**Computed density and mean nearest-neighbour distance of crystals that contain arsenic**

Calculations with PET-OMAD-S in UPET 0.3.1 gave density and mean nearest-neighbour distance for 11 crystals that contain arsenic. The table collects the results.

```
crystal	density (g/cm³)	mean nearest-neighbour distance (Å)
LiMgAs (half-Heusler)	3.0	2.66
Al5GaAs6 (P3m1)	4.0	2.46
MgBe2As2 (P-3m1)	4.1	2.38
Al2In3As4P (Cm)	4.8	2.47
AlGaInAs3 (Pmn2_1)	4.9	2.48
AlIn4As3P2 (C2)	5.0	2.49
Ga3InAs3P (Pm)	5.2	2.43
InCdAsS (R3m)	5.2	2.56
LiGa2As2 (Cmmm)	5.4	2.63
CuAsN2 (I-42d)	6.2	1.90
Sr2Hf2Pb2As (Cc)	8.8	2.87
```

The mean nearest-neighbour distance ranges from 1.90 Å for CuAsN2 to 2.87 Å for Sr2Hf2Pb2As. Sorting the table by the mean nearest-neighbour distance does not bring the densities into any clear order. The mean nearest-neighbour distance hardly separates LiMgAs (2.66 Å) from LiGa2As2 (2.63 Å). The density does, at 3.0 g/cm³ against 5.4 g/cm³. Calculations of this kind do not show whether all of these crystals can be made. Some of them exist only on paper.